### Table of crystals of four elements: Debye temperature, heat capacity at 300 K, density and linear thermal expansion coefficient at 300 K

With PBEsol in VASP 6.6.1, the Debye temperature, heat capacity at 300 K, density and linear thermal expansion coefficient at 300 K were calculated for 9 crystals of four elements. The results are listed in the table.

| crystal | structure | elastic Debye temperature (K) | isobaric heat capacity at 300 K (J/(K·mol of atoms)) | density (g/cm³) | linear thermal expansion at 300 K (×10⁻⁶/K) |
|---|---|---|---|---|---|
| LaYRu4Si4 | Cmmm | 428.42 | 22.6 | 7.36 | 6.7 |
| Hf4SiGe3S4 | I-42m | 416.42 | 23.0 | 9.03 | 8.7 |
| Li4Zn3CdAs4 | P-43m | 360.20 | 23.3 | 4.95 | 16.4 |
| SrCaCu4Si4 | Cmmm | 455.26 | 23.4 | 5.02 | 12.8 |
| SrCa2BiN | P4/mmm | 331.87 | 23.6 | 5.29 | 13.7 |
| Sc4Ni3PdSb4 | P-43m | 380.61 | 23.7 | 6.93 | 9.8 |
| CdCu2SiTe4 | I-42m | 217.58 | 23.9 | 5.90 | 7.4 |
| Ba2Mg4Sb3As | Cm | 262.33 | 24.1 | 4.45 | 13.1 |
| TlBiTeSe | C2/m | 168.80 | 25.4 | 8.30 | 20.0 |

A tendency is seen between heat capacity at 300 K and Debye temperature. Where the heat capacity at 300 K is higher, the Debye temperature is mostly lower. SrCaCu4Si4 is an exception. Its heat capacity at 300 K is higher than that of Hf4SiGe3S4 (23.4 J/(K·mol of atoms) against 23.0 J/(K·mol of atoms)). Yet its Debye temperature, 455.26 K, is higher than that of Hf4SiGe3S4, 416.42 K. At the top of the range in Debye temperature stands SrCaCu4Si4, with 455.26 K. At the bottom stands TlBiTeSe, with 168.80 K.